Table of crystals of three elements with mean nearest-neighbour distance and density

The table lists mean nearest-neighbour distance and density for 8 crystals of three elements. We compute all values with WC in SIESTA.

| crystal | structure | mean nearest-neighbour distance (Å) | density (g/cm³) |
|---|---|---|---|
| Si2SnPb | P3m1 | 2.64 | 5.53 |
| ScVGe2 | Pmn2_1 | 2.58 | 6.10 |
| CuPdSb2 | P-3m1 | 2.69 | 8.57 |
| Sr6Ca3La5 | Pm | 3.71 | 3.84 |
| Ba4Se3S5 | P1 | 2.58 | 4.37 |
| BaMoO4 | I4_1/a | 1.94 | 5.04 |
| TaAlO4 | Pbcn | 1.89 | 7.49 |
| Al3InN4 | Pm-3m | 2.14 | 5.36 |

CuPdSb2 has the highest density in the table, at 8.57 g/cm³, and Sr6Ca3La5 the lowest, at 3.84 g/cm³. Comparing the mean nearest-neighbour distance with the density across the table reveals no clear pattern.